All 15 crystals of space group P4/mmm in the table were run through UPET 0.3.1 with PET-OMat-S to obtain their shear modulus, elastic constant C12, mean nearest-neighbour distance and elastic constant C44.

```
crystal	shear modulus (GPa)	C12 (GPa)	mean nearest-neighbour distance (Å)	C44 (GPa)
BaPd2Bi2	15.62	21.82	2.9891	17.42
Mg3CdTe3Se	30.46	30.23	2.9615	28.12
Cd4Te2SeS	25.40	32.69	2.9421	21.34
Sc3AlCu2	40.13	62.86	2.8232	61.35
Ti2AuPt	64.01	109.01	2.7981	89.76
Ba2NbAlSe6	27.69	33.15	2.7424	24.42
TaNbGa6	77.71	112.77	2.7071	70.42
NbAl3Ni2	81.64	89.14	2.5549	114.43
Mn4Co3Pd	75.42	135.87	2.5119	101.05
CuIr2	63.45	94.49	2.4703	147.64
CoIrSi4	51.02	95.86	2.3548	63.24
Hf2CN	175.58	162.67	2.2947	155.69
Ba2VRuO6	88.42	111.94	2.1513	94.06
Ca4Sc2Mn2O11	68.51	96.98	2.0654	41.21
La2AlBO6	124.76	130.98	1.9291	158.64
```

- Set side by side, elastic constant C12 and shear modulus mostly move in the same direction, a higher elastic constant C12 going with a higher shear modulus.
- Compared with NbAl3Ni2, Ti2AuPt has a higher elastic constant C12, 109.01 GPa against 89.14 GPa, and nevertheless a lower shear modulus, 64.01 GPa against 81.64 GPa.
- A further pair goes against the trend as well. Compared with Ba2VRuO6, Mn4Co3Pd has the higher elastic constant C12, 135.87 GPa against 111.94 GPa, but its shear modulus, at 75.42 GPa, is lower than the 88.42 GPa of Ba2VRuO6.
- Mean elastic constant C12: 32.02 GPa for the 3 crystals that contain selenium, 102.03 GPa for all others.
- The highest elastic constant C12 in the table belongs to Hf2CN (162.67 GPa), the lowest elastic constant C12 to BaPd2Bi2 (21.82 GPa).